**Computed minimum direct gap, minimum optical phonon frequency and mean nearest-neighbour distance for crystals that contain nitrogen**

The table below collects the minimum direct gap, minimum optical phonon frequency and mean nearest-neighbour distance for 8 crystals that contain nitrogen, computed with PBE in the unnamed plane-wave code. Mean atomic mass is different: there is no calculation behind it, just the chemical formula.

```
crystal          minimum direct gap (eV)  mean atomic mass (u)  min. optical phonon at Γ (cm⁻¹)  mean nearest-neighbour distance (Å)
Al3BN4 (Cmc2_1)                     3.89                  18.5                            228.2                                1.740
Zr2N2O (P2_1/m)                     1.58                  45.3                            -41.5                                2.089
Sc3AlGaN5 (R3m)                     1.57                  30.2                             98.2                                2.176
LiNO3 (R-3c)                        3.43                  13.8                            112.2                                1.447
La4N3F3 (P2/m)                      1.21                  65.5                            -80.0                                2.440
Ge3N4 (P31c)                        1.98                  39.1                            112.0                                1.852
Sc2InN3 (Immm)                      1.64                  41.1                            129.3                                2.244
YGa2N3 (Immm)                       0.79                  45.1                           -263.8                                2.146
```

Most of the time, the crystal with the larger minimum direct gap is the one with the smaller mean nearest-neighbour distance. Not every pair fits. With 1.64 eV, Sc2InN3 has a larger minimum direct gap than YGa2N3 (0.79 eV), and still its mean nearest-neighbour distance of 2.244 Å is larger than that of YGa2N3, 2.146 Å. If we look down the mean nearest-neighbour distance column, La4N3F3 has the largest mean nearest-neighbour distance, 2.440 Å, while LiNO3 has the smallest mean nearest-neighbour distance, 1.447 Å. A negative value in this phonon table is shorthand for an imaginary frequency. Once you have one of those, you know the structure wouldn't stay in this form.